**Calculated effective electron mass, band gap and effective hole mass for crystals that contain cadmium**

This brief covers 11 crystals that contain cadmium. The effective electron mass, band gap and effective hole mass in the table come from my PBEsol calculations in SIESTA. Before these calculations, all structures were relaxed with r2SCAN. The mean atomic mass needs no calculation. It is fixed by the formula.

```
crystal            electron mass (mₑ)  band gap (eV)  mean atomic mass (u)  hole mass (mₑ)
Zn3Cd3Te4SeS (Pm)               0.068            0.3                    96            0.15
MgCd2Hg3S6 (P3m1)               0.061            0.4                    87            0.19
Cd8Te7Se (Pmm2)                 0.051            0.5                   117            0.13
K4CdAs2 (R-3m)                  0.226            0.6                    60            1.90
Mg4Cd3O7 (C2/m)                 0.225            1.0                    39            1.20
CdSn2O3 (C2/m)                  0.429            1.1                    66            1.30
Mg2Cd3Te5 (R3m)                 0.097            1.2                   102            0.26
Mg3Zn2Cd4Se9 (Cm)               0.106            1.2                    76            0.27
NaCdBO3 (C2/c)                  0.436            2.0                    32            1.65
In2CdF4 (I4/mmm)                0.490            2.4                    60            2.48
CdCO3 (R-3c)                    0.586            2.8                    34            1.70
```

As a rule, the effective hole mass is larger where the effective electron mass is larger, with some exceptions. Compare NaCdBO3 with K4CdAs2: NaCdBO3 has the larger effective electron mass (0.436 mₑ versus 0.226 mₑ), but an effective hole mass (1.65 mₑ) that is smaller than that of K4CdAs2 (1.90 mₑ). For the 3 entries that contain tellurium, the mean effective hole mass comes to 0.18 mₑ. For the others it is 1.34 mₑ. Of all entries, In2CdF4 shows the largest effective hole mass, 2.48 mₑ. At the other end is Cd8Te7Se, with 0.13 mₑ.